All values in the following table come from PBE calculations in VASP 6.6.1 and give the Young's modulus and electronic permittivity of 10 crystals that contain sodium.

```
crystal          structure  Young's modulus (GPa)  electronic relative permittivity
NaLiSi2Ge2N6            Cm                    232                              4.62
KNaZn2F6             Fm-3m                     82                              2.29
NaSbF4                R-3m                     57                              2.92
Na2Sn2O3              R-3m                     56                              5.35
NaTiTlF6             F-43m                     35                              2.43
Na4BrCl3             Pm-3m                     34                              2.57
NaLiS         half-Heusler                     32                              3.62
NaLiPtH4             I-4m2                     29                              3.88
Na4I3Cl              Pm-3m                     24                              3.11
NaAgBrCl               R3m                     12                              3.64
```

The Young's modulus ranges from 12 GPa for NaAgBrCl up to 232 GPa for NaLiSi2Ge2N6. The Young's modulus does not follow the electronic permittivity in any recognisable pattern across this set. For the 3 crystals that contain lithium, the Young's modulus averages 98 GPa, whereas the other crystals come to 43 GPa on average.